# Reading a table of mean nearest-neighbour distance and surface energy for films that contain zinc

Here we look at 8 films that contain zinc. For each one, the mean nearest-neighbour distance and surface energy were computed with PET-MAD-S 1.6, using UPET, and the results are collected in the table.

```
crystal           crystal structure    film  mean nearest-neighbour distance (Å)  surface energy (J/m²)
HgZnTe2(11-20)                  R3m   9.1 Å                               2.6608                    0.2
ZnCdTe2(11-20)                  R3m   9.0 Å                               2.6572                    0.3
ZnTe(10-10)                wurtzite  11.3 Å                               2.5919                    0.3
CaZnBiF(100)                 P4/nmm   6.3 Å                               2.4772                    0.5
Zn4CdTeSe4(010)                Imm2   8.2 Å                               2.4556                    0.4
Mg2ZnS3(11-20)                P-3m1   9.1 Å                               2.4149                    0.9
Zn4CdSeS4(11-20)                R3m   3.9 Å                               2.2837                    0.4
Zn2C(001)                  P4_2/mnm   6.6 Å                               1.9412                    1.4
```

In this table, surface energy and mean nearest-neighbour distance tend to pull against each other, with a higher surface energy in most cases pairing with a smaller mean nearest-neighbour distance. The trend breaks for CaZnBiF(100) and Zn4CdSeS4(11-20): CaZnBiF(100) has a higher surface energy (0.5 J/m², against 0.4 J/m² for Zn4CdSeS4(11-20)), but the mean nearest-neighbour distance of CaZnBiF(100) is larger, at 2.4772 Å against 2.2837 Å. The highest surface energy belongs to Zn2C(001) (1.4 J/m²), the lowest to HgZnTe2(11-20) (0.2 J/m²).